Computed formation energies of crystals of space group P3m1

This table gives the formation energies of 8 crystals of space group P3m1. The values come from PBE+D3(BJ) calculations run in CP2K. No calculation was needed for the mean atomic mass. The formula determines it.

| crystal | formation energy (eV/atom) | mean atomic mass (u) |
|---|---|---|
| AlB3SbN3 | -0.50 | 27.9 |
| In2CS | 0.20 | 68.4 |
| Ge3Sn | 0.06 | 84.1 |
| GeSnAs2 | 0.09 | 85.3 |
| In3As2P | -0.19 | 87.5 |
| Ga3InTe4 | -0.29 | 104.3 |
| InAgIBr | -0.45 | 107.4 |
| AgHgIBr | -0.28 | 128.8 |

The highest formation energy in the table belongs to In2CS, at 0.20 eV/atom. The lowest belongs to AlB3SbN3, at -0.50 eV/atom. These data show no clear dependence of the formation energy on the mean atomic mass.